Density, Debye temperature, Young's modulus and bulk modulus of crystals of three elements

Below are 10 crystals of three elements with their density, Debye temperature, Young's modulus and bulk modulus, each calculated with PET-MAD-S 1.6 using UPET.

```
crystal       structure  density (g/cm³)  elastic Debye temperature (K)  Young's modulus (GPa)  bulk modulus (GPa)
K4SnS4            P-43m            2.448                            227                     28               19.71
K4Se5S               Cm            3.145                            180                     23               16.56
Ba3SrSi8            R32            4.039                            316                     79               53.76
Na5Ag3Se4         P-43m            4.404                            225                     43               35.53
Sr3GeSe4          Pm-3m            4.646                            276                     76               48.18
Ga4As3N           P-43m            5.527                            353                    115               81.86
Al4CuW             Cmme            6.105                            250                     60              100.46
SnNF       half-Heusler            7.132                            435                    167              166.35
V6BiSb3             R3m            8.099                            279                    104              110.62
Pt2BiN3            P2_1           11.370                            235                     93               92.68
```

The density is highest for Pt2BiN3 (11.370 g/cm³) and lowest for K4SnS4 (2.448 g/cm³). Bulk modulus and density mostly rise together here. Compare SnNF and Pt2BiN3: the bulk modulus is 166.35 GPa against 92.68 GPa, the density 7.132 g/cm³ against 11.370 g/cm³, so SnNF combines a higher bulk modulus with a density that is lower. The 3 crystals that contain nitrogen have a mean density of 8.010 g/cm³, the others one of 4.698 g/cm³.